The table lists 12 crystals that contain oxygen with their net spin moments per atom, calculated with PBE+U in VASP 6.6.1. The mean atomic mass is not a calculated result. It follows from the formula.

```
crystal              mean atomic mass (u)  net moment per atom (μB)
Rb2CoSe2O6 (C2/m)                    44.0                      0.00
K3V3O8 (P-3m1)                       28.4                      0.00
RbCoGeO4 (P2_1)                      40.1                      0.00
FeNiBi2O6 (R3)                       62.8                      0.20
VMn3Sn2O8 (C2/m)                     41.5                      0.20
Rb2V2Al2O7 (P1)                      33.8                      0.31
MgMnCr4O8 (I-4m2)                    29.7                      0.36
BaCrNO5 (Cm)                         35.4                      0.38
K2Ta4Mn2O13 (C2/m)                   53.3                      0.48
Mn3CoO7 (R-3)                        30.5                      0.55
KNb3Mn2O10 (P4/mmm)                  36.7                      0.62
Rb3Fe2O4 (Fdd2)                      48.0                      1.00
```

The net spin moment per atom does not follow the mean atomic mass in any clear way here.